Please find below the volume per atom, density and lattice parameter c of 6 crystals of space group R-3m that contain carbon, which I calculated with RPBE in VASP. The densities here are likely to be slightly too low, since RPBE usually gives volumes somewhat larger than measured.

```
crystal  volume per atom (Å³)  density (g/cm³)   c (Å)
TaMoC2                   11.0            11.40  15.300
In2CN                    13.9             7.61  16.995
GeC                      12.9             5.47  16.625
Y2CN                     15.9             5.31  17.788
Sc2CN                    12.5             3.85  16.528
B13C2                     7.6             2.40  12.193
```

At 17.788 Å, the lattice parameter c of Y2CN is the largest in the table. That of B13C2, at 12.193 Å, is the smallest. Without exception, arranging the crystals by lattice parameter c also arranges them by volume per atom. Taking separately the 3 crystals that contain nitrogen, I find a mean lattice parameter c of 17.104 Å, compared with 14.706 Å for the other crystals.